A table of density of states near the Fermi level and work function for films that contain zinc

We calculated the density of states near the Fermi level and work function of 7 films that contain zinc with HSE06 in the unnamed code, and the results are listed below. All calculations start from crystal structures relaxed with r2SCAN.

```
crystal,crystal structure,film,DOS within 0.2 eV of the Fermi level (states/eV per atom),work function (eV)
LaMg2Zn2(100),I4/mmm,8.6 Å,0.62,3.3
Zr6ZnSb2(10-10),P-62m,13.2 Å,0.66,3.6
Zn5Au(10-10),P-62m,4.1 Å,0.34,3.9
Zn3Ru(100),I4/mmm,7.4 Å,0.42,4.2
Zn2Al7(10-10),P-31m,4.2 Å,0.37,4.3
ZnGaCuIr(100),I-4m2,7.6 Å,0.29,4.4
SrZnAu5(100),I-4m2,3.6 Å,0.31,4.7
```

Looking down the density of states near the Fermi level column, the largest value belongs to Zr6ZnSb2(10-10) (0.66 states/eV per atom) and the smallest to ZnGaCuIr(100) (0.29 states/eV per atom). On the whole, crystals with a larger work function have a lower density of states near the Fermi level, though not every pair follows this. Not all crystals follow this pattern. The work function is larger for Zr6ZnSb2(10-10) (3.6 eV) than for LaMg2Zn2(100) (3.3 eV), whereas the density of states near the Fermi level of Zr6ZnSb2(10-10) (0.66 states/eV per atom) is higher than that of LaMg2Zn2(100) (0.62 states/eV per atom).